## Distance to the site's neighbours and change in volume per atom for copper-doped crystals that contain silver

The table below lists 11 copper-doped crystals that contain silver with their distance to the site's neighbours and change in volume per atom. All values were calculated with PET-MAD-S 1.6 in UPET 0.3.1.

| crystal | crystal structure | defect | mean distance to neighbours (Å) | change in volume (%) |
|---|---|---|---|---|
| AlAgO2 | R-3m | Cu-doped, cell of 28 atoms | 1.926 | −1.536 |
| LiTa2AgO6 | R3 | Cu-doped, cell of 40 atoms | 2.087 | −1.795 |
| Li3Ag3BrCl5 | P3m1 | Cu-doped, cell of 36 atoms | 2.624 | −1.466 |
| Li2InAg | F-43m | Cu-doped, cell of 32 atoms | 2.742 | −1.532 |
| Al3Ag | Cmmm | Cu-doped, cell of 32 atoms | 2.777 | −1.145 |
| Mg4Ag3Au | Im-3m | Cu-doped, cell of 32 atoms | 2.778 | −1.377 |
| Ta2Al5Ag | P4/mmm | Cu-doped, cell of 32 atoms | 2.782 | −1.305 |
| Ag3Pt | Cu3Au type | Cu-doped, cell of 32 atoms | 2.819 | −1.121 |
| Ag3Au | I4/mmm | Cu-doped, cell of 32 atoms | 2.859 | −1.156 |
| AgAu7 | Fm-3m | Cu-doped, cell of 32 atoms | 2.869 | −1.006 |
| TiAg | P4/nmm | Cu-doped, cell of 32 atoms | 2.876 | −0.816 |

Crystals with a larger distance to the site's neighbours tend to have a larger change in volume per atom as well, though not in every case. An example that breaks the pattern: Cu-doped Ta2Al5Ag (distance to the site's neighbours 2.782 Å, change in volume per atom −1.305 %) and Cu-doped Al3Ag (distance to the site's neighbours 2.777 Å, change in volume per atom −1.145 %). Although the distance to the site's neighbours of Cu-doped Ta2Al5Ag is larger, its change in volume per atom is smaller.